Films that contain carbon compared by surface energy, mean nearest-neighbour distance, density of states near the Fermi level and work function

The table lists the surface energy, mean nearest-neighbour distance, density of states near the Fermi level and work function of 9 films that contain carbon, calculated with PBE in Quantum ESPRESSO.

```
crystal	crystal structure	film	surface energy (J/m²)	mean nearest-neighbour distance (Å)	DOS within 0.2 eV of the Fermi level (states/eV per atom)	work function (eV)
WC(11-20)	WC type	8.8 Å	3.772	2.14	0.39	4.67
TaNbC2(11-20)	P-6m2	9.3 Å	3.357	2.16	0.66	4.16
TiTaAlC(11-20)	R3m	7.7 Å	2.525	2.26	0.61	3.58
ZrTiCS(11-20)	R3m	10.0 Å	1.912	2.24	0.37	3.43
ZrTa2C3(010)	Immm	9.1 Å	1.467	2.18	0.20	3.37
Nb4CN2(100)	I4/mmm	8.9 Å	1.607	2.13	0.52	3.35
Ti4CN3(110)	P4/mmm	6.4 Å	1.296	2.07	0.35	3.13
ZrHfCN(110)	P4/mmm	9.2 Å	1.430	2.22	0.20	3.00
ZrHf2CN2(001)	I4/mmm	13.9 Å	1.250	2.25	0.26	2.52
```

Looking across the table, surface energy and density of states near the Fermi level mostly move together, a higher surface energy usually meaning a higher density of states near the Fermi level. Compare WC(11-20) and TiTaAlC(11-20): WC(11-20) has the higher surface energy, 3.772 J/m² against 2.525 J/m², yet its density of states near the Fermi level of 0.39 states/eV per atom is lower than the 0.61 states/eV per atom found for TiTaAlC(11-20). Taken as a group, the 4 crystals that contain zirconium have a mean density of states near the Fermi level of 0.26 states/eV per atom, while the others have one of 0.51 states/eV per atom.